The table below gives the minimum direct gap and effective electron mass of 14 crystals that contain germanium, which I calculated with LDA in SIESTA. The geometries come from a prior relaxation with r2SCAN. Unlike the other columns, the mean atomic mass is fixed by the formula.

```
crystal,structure,minimum direct gap (eV),electron mass (mₑ),mean atomic mass (u)
Cs3AuGe4,Pmmn,1.035,0.72,110.78
Ti4NiPt3Ge4,R3m,1.212,2.17,93.83
Zr4NiPt3Ge4,R3m,1.282,1.26,108.28
MgGe2SnN4,Cm,1.452,0.53,43.04
SiGe2SnO8,Cmmm,1.626,0.26,35.00
Si3GeSn2N8,Pm,1.891,0.35,36.17
Ga4GeO8,C2/m,2.154,0.26,36.89
Cs2GePbO4,C2,2.421,1.27,76.21
CsNaGe2Br6,Pm,2.954,0.57,78.06
CsKGe2Br6,Pm,3.076,0.56,79.67
CsRbGe2Br6,Pm,3.166,0.59,84.31
Si3Ge3N8,P-6,3.313,0.45,29.59
Al4GeO8,C2/m,3.924,0.42,23.73
Si5GeN8,Pm,4.112,0.51,23.22
```

I find no consistent direction in effective electron mass as one element moves down its group: CsNaGe2Br6 0.57 mₑ, CsKGe2Br6 0.56 mₑ, CsRbGe2Br6 0.59 mₑ. Where the mean atomic mass is higher, the effective electron mass tends to be larger too. Ga4GeO8 goes against this. Its mean atomic mass is higher than that of Si5GeN8 (36.89 u against 23.22 u), yet its effective electron mass is smaller (0.26 mₑ against 0.51 mₑ).